For 19 crystals that contain tin, the band gap and mean nearest-neighbour distance below were computed with RPBE using SIESTA 5.4.2. No calculation is needed for the mean atomic mass: the formula gives it.

```
crystal,structure,band gap (eV),mean atomic mass (u),mean nearest-neighbour distance (Å)
Sn2O,CdI2 type,0.00,84.47,2.5484
SiSn3C4,P-43m,1.65,54.03,2.0553
CuAg2Sn,Pmmn,0.00,99.50,2.9314
SiGe2Sn,P-4m2,0.00,73.01,2.5581
Ba2ZrSnO6,Fm-3m,3.17,58.06,2.2981
Si3SnO8,C2,3.17,27.58,1.6785
BaSnO3,cubic perovskite,0.00,60.81,2.2978
SnO2,P6_222,1.56,50.24,1.9945
K2SnBr6,Fm-3m,1.18,75.15,2.9431
SnBi,Cmce,0.00,163.84,3.2640
SrSnO3,I4/mcm,1.16,50.87,2.2191
Ba2TiSnO6,Fm-3m,2.22,53.72,2.2100
Si3Sn,Imm2,0.21,50.74,2.4519
Si3Sn,P-3m1,0.00,50.74,2.4544
GeSn3C2,I-4m2,0.00,75.46,2.3587
GeSn,Pmma,0.00,95.67,2.6869
SrSnO3,cubic perovskite,0.29,50.87,2.2582
Sn2SN2,P6_3/mmc,0.00,59.50,2.3331
SnPb4Se5,I4/mmm,0.43,134.24,3.1312
```

At the extremes of mean nearest-neighbour distance stand SnBi with 3.2640 Å and Si3SnO8 with 1.6785 Å. In most pairs of crystals, the one with the larger mean nearest-neighbour distance also has the higher mean atomic mass. The trend fails for Si3Sn (P-3m1) against BaSnO3. With the larger mean nearest-neighbour distance (2.4544 Å against 2.2978 Å), Si3Sn (P-3m1) has the lower mean atomic mass (50.74 u against 60.81 u).